### Films with (001) faces: ionisation energy and band gap

I calculated the ionisation energy and band gap for 13 films with (001) faces with HSE06@PBE, using GPAW, and list the results below. All structures used here had first been relaxed with PBEsol.

```
crystal      crystal structure                    film  ionisation energy (eV)  band gap (eV)
KF(001)              rock salt                  21.2 Å                   7.829            7.2
LiCl(001)            rock salt                  15.4 Å                   8.022            7.1
NaCl(001)            rock salt                  11.2 Å                   7.734            6.4
ZnF2(001)                    –  8 Å, Zn at the surface                   9.544            6.0
ZrGeO4(001)             I4_1/a                   7.9 Å                   8.835            5.7
TaAlO4(001)               P2/c                   7.3 Å                   7.869            4.9
ZrHfO4(001)               P2_1                  10.4 Å                   5.772            4.5
LiGaO2(001)           P4_12_12                   6.4 Å                   7.736            4.4
SrO(001)             rock salt                   7.7 Å                   4.853            3.8
ZnO(001)             rock salt                  19.2 Å                   6.530            2.6
BaSeS3(001)             P2_1/m                  13.6 Å                   5.529            2.0
SiGe(001)                 C2/c        13.9 Å, H-capped                   5.036            1.6
PbTe(001)            rock salt                   9.7 Å                   4.663            1.1
```

The ionisation energy is highest for ZnF2(001) and lowest for PbTe(001). On the whole, the band gap rises with the ionisation energy, though not for every pair. ZnF2(001) and KF(001) go against this: ZnF2(001) has the higher ionisation energy of the two (9.544 eV against 7.829 eV), yet its band gap is smaller (6.0 eV against 7.2 eV). With ionisation energy values of 7.829 eV and 7.736 eV, KF(001) and LiGaO2(001) are almost equal in this respect, yet their band gap differs clearly: 7.2 eV against 4.4 eV.